Crystals of space group Amm2: electronic permittivity, band gap, longitudinal speed of sound and shear modulus from calculations

For 10 crystals of space group Amm2 we calculated the electronic permittivity, band gap, longitudinal speed of sound and shear modulus with PBEsol in VASP 6.6.1, and the table collects the results.

| crystal | electronic relative permittivity | band gap (eV) | longitudinal speed of sound (km/s) | shear modulus (GPa) |
|---|---|---|---|---|
| ZrSi3C4 | 10.90 | 0.8 | 8.694 | 83.34 |
| HfSi3C4 | 9.92 | 0.9 | 7.517 | 90.54 |
| Al2Ga2AsP3 | 9.91 | 1.2 | 6.344 | 46.96 |
| Mg2ZnCdSeS3 | 5.33 | 1.5 | 4.856 | 19.71 |
| SnPbSb2Cl2O4 | 6.26 | 1.6 | 3.803 | 27.22 |
| Y3BiSe2O4 | 7.42 | 1.7 | 4.490 | 34.80 |
| MgTaVO6 | 3.34 | 1.8 | 4.622 | 19.57 |
| CsRbAg4I6 | 4.33 | 2.2 | 1.957 | 5.71 |
| ScNbPb2O6 | 6.30 | 2.7 | 4.718 | 49.16 |
| AlB3N4 | 4.75 | 3.1 | 13.188 | 214.58 |

In general, a higher shear modulus comes with a higher longitudinal speed of sound in this table, with some exceptions. SnPbSb2Cl2O4 and MgTaVO6 go against the trend. SnPbSb2Cl2O4 has the higher shear modulus of the two (27.22 GPa versus 19.57 GPa), but its longitudinal speed of sound of 3.803 km/s is lower than the 4.622 km/s we get for MgTaVO6. Comparing Y3BiSe2O4 with Mg2ZnCdSeS3 likewise goes against the trend. With 34.80 GPa, Y3BiSe2O4 has a higher shear modulus than Mg2ZnCdSeS3 at 19.71 GPa, but Y3BiSe2O4 ends up with a longitudinal speed of sound of 4.490 km/s, which is lower than the 4.856 km/s we get for Mg2ZnCdSeS3. If you scan the shear modulus column, the top value belongs to AlB3N4 with 214.58 GPa and the bottom value to CsRbAg4I6 with 5.71 GPa.